### Computed band gap, electron affinity and ionisation energy for films with (010) faces

We calculated the band gap, electron affinity and ionisation energy of 9 films with (010) faces with vdW-DF-cx in SIESTA 5.4.2 and list the results below. Before these calculations, the geometries were relaxed with PBE.

| crystal | crystal structure | film | band gap (eV) | electron affinity (eV) | ionisation energy (eV) |
|---|---|---|---|---|---|
| Si2N2O(010) | Cmc2_1 | 5.5 Å | 2.5 | 3.906 | 6.428 |
| RbKLa2Te4(010) | C2/m | 4.7 Å | 2.4 | 2.440 | 4.819 |
| Ta2O5(010) | Cmmm | 6.6 Å | 1.8 | 3.769 | 5.524 |
| Cd5Se2S3(010) | Cm | 8.5 Å | 1.7 | 4.177 | 5.847 |
| TaAlN2O(010) | Cc | 6.1 Å | 1.3 | 3.548 | 4.891 |
| MgZn4CdO6(010) | Cm | 15.1 Å | 1.2 | 5.118 | 6.352 |
| Sc5InN6(010) | Cmmm | 20.5 Å | 0.3 | 3.484 | 3.820 |
| GaIn3Sb4(010) | Cm | 6.9 Å | 0.3 | 4.264 | 4.561 |
| Ga2SbAs(010) | Pmc2_1 | 14.6 Å | 0.2 | 4.160 | 4.403 |

At the top of the ionisation energy scale stands Si2N2O(010) with 6.428 eV, at the bottom Sc5InN6(010) with 3.820 eV. Ordered by band gap, the crystals fall roughly into the same order of ionisation energy.

Compared with MgZn4CdO6(010), RbKLa2Te4(010) has a larger band gap (2.4 eV against 1.2 eV) but a lower ionisation energy (4.819 eV against 6.352 eV), contrary to the trend. Splitting the table into the 4 crystals that contain oxygen and the rest gives a mean ionisation energy of 5.799 eV for the first group and 4.690 eV for the second.